# Band gap and density of crystals of four elements

Below are the band gap and density of 12 crystals of four elements. The calculations used PBEsol as implemented in the unnamed plane-wave code.

| crystal | band gap (eV) | density (g/cm³) |
|---|---|---|
| Ga2In2As3P (Cmm2) | 0.05 | 5.27 |
| BaCuSF (P4/nmm) | 1.48 | 5.73 |
| Cs2TlAsI6 (Fm-3m) | 0.60 | 4.96 |
| Sr2GaSbO6 (Fm-3m) | 1.12 | 6.30 |
| Sr2CrOsO6 (R-3) | 0.17 | 7.38 |
| SbS2NF6 (C2/m) | 2.59 | 2.95 |
| YZnCuP2 (P3m1) | 0.00 | 5.41 |
| Cs2NaScCl6 (Fm-3m) | 3.97 | 3.21 |
| La4AgAu3Sb8 (P-42m) | 0.00 | 9.13 |
| Rb2TlRhF6 (Fm-3m) | 1.89 | 5.30 |
| LaRuAsO (P4/nmm) | 0.00 | 7.79 |
| LaFeAsO (P4/nmm) | 0.00 | 7.11 |

The density is highest for La4AgAu3Sb8, at 9.13 g/cm³, and lowest for SbS2NF6, at 2.95 g/cm³. The density and the band gap tend to move in opposite directions: a higher density usually comes with a smaller band gap. The tendency does not hold for Sr2CrOsO6 and YZnCuP2. Although Sr2CrOsO6 has a higher density (7.38 g/cm³ against 5.41 g/cm³), its band gap of 0.17 eV is larger than the 0.00 eV of YZnCuP2. The same happens with BaCuSF and Ga2In2As3P: BaCuSF has the higher density, 5.73 g/cm³ versus 5.27 g/cm³, while its band gap, 1.48 eV, is larger than that of Ga2In2As3P, 0.05 eV. With a density of 5.27 g/cm³ for Ga2In2As3P and 5.30 g/cm³ for Rb2TlRhF6, the two are close, yet their band gaps differ: 0.05 eV against 1.89 eV.